## Comparing substitution energy and change in volume per atom across point defects in crystals that contain aluminium

For 10 point defects in crystals that contain aluminium, we compute the substitution energy and change in volume per atom with PBE, using Quantum ESPRESSO 7.5, and collect the results in the table below.

| crystal | crystal structure | defect | substitution energy (eV) | change in volume (%) |
|---|---|---|---|---|
| Sc5AlN6 | C2/m | Se-doped, cell of 24 atoms | 3.313 | 6.078 |
| AlInCdO4 | R3m | Ga-doped, cell of 28 atoms | 2.609 | 1.102 |
| Al4GaP5 | R3m | Cd-doped, cell of 30 atoms | 2.045 | 1.385 |
| Al4As3P | P-43m | Sn-doped, cell of 32 atoms | 1.882 | 1.901 |
| Al2CdTe4 | I-4 | Au-doped, cell of 35 atoms | 1.408 | -0.761 |
| Al2AsP | R3m | Zn-doped, cell of 32 atoms | 1.172 | -0.131 |
| AlOs2W | Heusler | Si-doped, cell of 32 atoms | 0.844 | -0.078 |
| AlP | zinc blende | Se-doped, cell of 32 atoms | 0.661 | 0.389 |
| ZrAl | WC type | V-doped, cell of 36 atoms | 0.567 | -1.408 |
| TiAl6W | P4/mmm | Nb-doped, cell of 32 atoms | -0.014 | 0.205 |

At 6.078 %, the change in volume per atom of Se-doped Sc5AlN6 is the largest change in volume per atom in the table. The smallest change in volume per atom belongs to V-doped ZrAl, with -1.408 %. As a rule, the table shows a higher substitution energy for crystals whose change in volume per atom is larger.

Compared with Au-doped Al2CdTe4, Se-doped AlP goes against the trend. It has a larger change in volume per atom, 0.389 % instead of -0.761 %, and still its substitution energy of 0.661 eV is lower than the 1.408 eV of Au-doped Al2CdTe4. We find a further exception in Sn-doped Al4As3P and Ga-doped AlInCdO4. Although Sn-doped Al4As3P has the larger change in volume per atom (1.901 % for Sn-doped Al4As3P, 1.102 % for Ga-doped AlInCdO4), its substitution energy of 1.882 eV is lower than the 2.609 eV of Ga-doped AlInCdO4.

The defect energies assume neutral defects and atoms exchanged with the pure elements.